The following table holds density and mean nearest-neighbour distance of 10 crystals that contain nitrogen, as computed with PBE in VASP 6.6.1. Mean atomic mass needs no calculation. The formula fixes it.

```
crystal,structure,density (g/cm³),mean nearest-neighbour distance (Å),mean atomic mass (u)
Ga5P4N,R3m,4.25,2.26,48.7
ScHfN2F,P-6m2,6.71,2.09,54.1
GaIn5As4N2,P1,5.78,2.29,81.0
AlGaIn5N7,R3m,6.22,2.07,54.9
Al3InAs3N,Pmm2,4.27,2.22,54.3
Hf5P3CN,Cm,10.59,2.34,101.1
Nb4C3N,P-6m2,7.66,2.26,52.7
GaIn3N4,Pmm2,6.77,2.09,58.8
Hf2RuWN4,Pmmm,13.25,2.21,87.2
YScIn2N4,Pmmm,6.62,2.33,52.4
```

In this table the density and the mean nearest-neighbour distance show no clear relation. Hf5P3CN has the largest mean nearest-neighbour distance in the table, at 2.34 Å, and AlGaIn5N7 the smallest, at 2.07 Å.

These results do not settle whether all the crystals can be made. A few of them exist only on paper.